## Crystals of space group P6/mmm and their calculated shear modulus, bulk modulus and density of states near the Fermi level

Using SIESTA with PBE, the shear modulus, bulk modulus and density of states near the Fermi level were calculated for 7 crystals of space group P6/mmm, and the results are collected below.

| crystal | shear modulus (GPa) | bulk modulus (GPa) | DOS within 0.2 eV of the Fermi level (states/eV per atom) |
|---|---|---|---|
| Li2La | 12 | 21.5 | 1.0 |
| CaPd5 | 50 | 116.1 | 0.9 |
| CaCu5 | 42 | 90.8 | 0.4 |
| BaLi5 | 5 | 11.7 | 0.8 |
| LaZn3Si2 | 37 | 76.0 | 0.5 |
| Ti | 64 | 118.3 | 1.0 |
| LaAl3Ag2 | 50 | 82.2 | 0.3 |

The bulk modulus ranges from 11.7 GPa for BaLi5 to 118.3 GPa for Ti. As a rule, though not without exception, the crystals with a higher bulk modulus also show a higher shear modulus. The tendency does not hold for CaCu5 compared with LaAl3Ag2. Although the bulk modulus of CaCu5 is higher, 90.8 GPa as opposed to 82.2 GPa, its shear modulus of 42 GPa is lower than the 50 GPa of LaAl3Ag2.